### Crystals of three elements and their calculated effective hole mass, effective electron mass and minimum direct gap

The effective hole mass, effective electron mass and minimum direct gap of 6 crystals of three elements, calculated at the rev-vdW-DF2 level with CP2K, are listed in the table. The crystal structures were not relaxed in these calculations but taken from a prior relaxation with PBE. The mean atomic mass column is determined by the formula of each crystal, not by the calculations.

```json
[
  {"crystal": "ZnGeN2 (Pna2_1)", "hole mass (mₑ)": 0.45, "electron mass (mₑ)": 0.167, "mean atomic mass (u)": 42, "minimum direct gap (eV)": 1.696},
  {"crystal": "SiGe3O8 (C2/m)", "hole mass (mₑ)": 1.36, "electron mass (mₑ)": 0.258, "mean atomic mass (u)": 31, "minimum direct gap (eV)": 1.853},
  {"crystal": "KSbSe2 (P2/c)", "hole mass (mₑ)": 1.35, "electron mass (mₑ)": 0.375, "mean atomic mass (u)": 80, "minimum direct gap (eV)": 1.176},
  {"crystal": "Lu2Si2O7 (C2/m)", "hole mass (mₑ)": 2.77, "electron mass (mₑ)": 0.468, "mean atomic mass (u)": 47, "minimum direct gap (eV)": 4.624},
  {"crystal": "NaAuSe (Cmme)", "hole mass (mₑ)": 1.00, "electron mass (mₑ)": 0.529, "mean atomic mass (u)": 100, "minimum direct gap (eV)": 2.049},
  {"crystal": "K2TiAs2 (Ibam)", "hole mass (mₑ)": 0.33, "electron mass (mₑ)": 1.758, "mean atomic mass (u)": 55, "minimum direct gap (eV)": 0.314}
]
```

Among the crystals listed, Lu2Si2O7 exhibits the largest minimum direct gap, at 4.624 eV, while K2TiAs2 exhibits the smallest, at 0.314 eV. As a general tendency, crystals whose minimum direct gap is larger also have a larger effective hole mass. An exception is provided by ZnGeN2 and KSbSe2: ZnGeN2 has the larger minimum direct gap (1.696 eV against 1.176 eV), yet its effective hole mass is smaller (0.45 mₑ against 1.35 mₑ).